The surface energy, work function, density of states near the Fermi level and mean nearest-neighbour distance given here for 6 films that contain iodine were obtained by calculation, using PBEsol as implemented in VASP.

| crystal | crystal structure | film | surface energy (J/m²) | work function (eV) | DOS within 0.2 eV of the Fermi level (states/eV per atom) | mean nearest-neighbour distance (Å) |
|---|---|---|---|---|---|---|
| SrZrPI(11-20) | R3m | 4.0 Å | 0.75 | 2.771 | 1.0 | 2.708 |
| Y3Si2I(11-20) | P-3m1 | 8.3 Å | 1.20 | 3.494 | 0.5 | 2.804 |
| FeBiI(100) | Pmn2_1 | 3.7 Å | 0.49 | 4.174 | 1.0 | 2.500 |
| Au4IN(100) | I-4m2 | 10.8 Å | 0.60 | 4.406 | 0.1 | 2.181 |
| CoNiSbI(11-20) | P3m1 | 5.9 Å | 0.66 | 4.438 | 0.6 | 2.473 |
| SbTe2I(001) | Pmma | 11.3 Å | 0.17 | 5.000 | 0.2 | 2.904 |

Looking at the surface energy and the work function side by side, one tends to fall as the other rises. CoNiSbI(11-20) and FeBiI(100) go against this tendency. The surface energy of CoNiSbI(11-20) (0.66 J/m²) is higher than that of FeBiI(100) (0.49 J/m²), yet its work function (4.438 eV) is larger than the work function of FeBiI(100) (4.174 eV). The work function ranges from 2.771 eV for SrZrPI(11-20) to 5.000 eV for SbTe2I(001).